Computed Fermi velocity and net spin moment per atom of crystals of space group P4/mmm

I calculated Fermi velocity and net spin moment per atom for 8 crystals of space group P4/mmm with PBEsol, using GPAW. The results are collected in the table below. The geometries had been relaxed with PBE before I ran these calculations. I derived the mean atomic mass from each formula. It is not a calculated result.

\begin{tabular}{lrrr}
\hline
crystal & mean atomic mass (u) & mean Fermi velocity (×10⁵ m/s) & net moment per atom (μB) \\
\hline
TiCu & 56 & 2.8 & 0.4 \\
Ti2CoCu & 55 & 2.3 & 0.1 \\
Ti2AlCo & 45 & 1.8 & 0.1 \\
MnCdTe2 & 106 & 6.1 & 1.2 \\
TaNbCo2 & 98 & 2.5 & 0.8 \\
FeNiIr2 & 125 & 3.1 & 0.8 \\
Mn2TeSe & 79 & 4.7 & 2.3 \\
VMoN2 & 44 & 3.7 & 0.1 \\
\hline
\end{tabular}

Sorting by mean atomic mass shows a tendency: the crystals with a higher mean atomic mass mostly have a larger net spin moment per atom. An exception is FeNiIr2: its mean atomic mass (125 u) is higher than that of Mn2TeSe (79 u), yet its net spin moment per atom (0.8 μB) is smaller than that of Mn2TeSe (2.3 μB).